### Calculated ionisation energy, electron affinity and band gap of films with (010) faces

We calculated the ionisation energy, electron affinity and band gap of 8 films with (010) faces using RPBE as implemented in Quantum ESPRESSO, and the results are collected in the following table. The geometries were taken from earlier relaxations performed with PBEsol.

```json
[
  {"crystal": "HfO2(010)", "crystal structure": "P2_1/c", "film": "10.3 Å", "ionisation energy (eV)": 3.43, "electron affinity (eV)": 1.847, "band gap (eV)": 1.584},
  {"crystal": "NbNO(010)", "crystal structure": "P2_1/c", "film": "10.0 Å", "ionisation energy (eV)": 2.95, "electron affinity (eV)": 2.212, "band gap (eV)": 0.741},
  {"crystal": "NaBS2(010)", "crystal structure": "P2_1/c", "film": "8.2 Å", "ionisation energy (eV)": 5.07, "electron affinity (eV)": 2.889, "band gap (eV)": 2.185},
  {"crystal": "AlInAsP(010)", "crystal structure": "Cc", "film": "12.2 Å", "ionisation energy (eV)": 5.22, "electron affinity (eV)": 3.936, "band gap (eV)": 1.289},
  {"crystal": "AlGa2AsP2(010)", "crystal structure": "Imm2", "film": "7.8 Å", "ionisation energy (eV)": 5.25, "electron affinity (eV)": 4.065, "band gap (eV)": 1.187},
  {"crystal": "ZnHg2Te2S(010)", "crystal structure": "Imm2", "film": "8.8 Å", "ionisation energy (eV)": 4.74, "electron affinity (eV)": 4.152, "band gap (eV)": 0.589},
  {"crystal": "CdHg2Te3(010)", "crystal structure": "–", "film": "14 Å, Te at the surface", "ionisation energy (eV)": 4.92, "electron affinity (eV)": 4.260, "band gap (eV)": 0.663},
  {"crystal": "CdHg2Te2Se(010)", "crystal structure": "–", "film": "14 Å, Se at the surface", "ionisation energy (eV)": 5.09, "electron affinity (eV)": 4.643, "band gap (eV)": 0.446}
]
```

The electron affinity ranges from 1.847 eV for HfO2(010) to 4.643 eV for CdHg2Te2Se(010). The band gap tends to decrease as the electron affinity increases, so that crystals whose electron affinity is larger mostly show a smaller band gap. Not all pairs follow the trend. For AlInAsP(010), the electron affinity is larger than for NbNO(010) (3.936 eV against 2.212 eV), while the band gap of AlInAsP(010) (1.289 eV) is larger than that of NbNO(010) (0.741 eV). For the 3 crystals that contain tellurium, the mean electron affinity amounts to 4.352 eV, whereas the other crystals have a mean of 2.990 eV.